### Calculated formation energy and elastic constant C44 of crystals of space group R3m

The table below lists the formation energy and elastic constant C44 of 16 crystals of space group R3m, calculated with PET-OMAD-S in UPET.

```
crystal       formation energy (eV/atom)  C44 (GPa)
Zn3CdHgS5                         −0.630         21
Cd5Te2Se2S                        −0.477         13
TiVMoC2                           −0.549         73
HgSnTeSe                          −0.235         13
ZrAgTeSe                          −0.612          1
TaMoN                             −0.672         99
GaIn3Sb4                          −0.073         19
In3B4Sb4As3                        0.314         19
AlGa4P4N                          −0.392         42
Si7Ge                              0.004         44
K4ZnSbAs                          −0.414          2
BaSrAsI                           −1.512         15
Al4In3Sb4As3                      −0.160         21
Ga4InAs2P3                        −0.312         32
In8SbAs4P3                        −0.166         23
Ti3Ta2Nb2N7                       −1.499        188
```

I see no clear relation between the formation energy and the elastic constant C44 in this table. At the upper end of the elastic constant C44 values is Ti3Ta2Nb2N7 with 188 GPa. At the lower end is ZrAgTeSe with 1 GPa.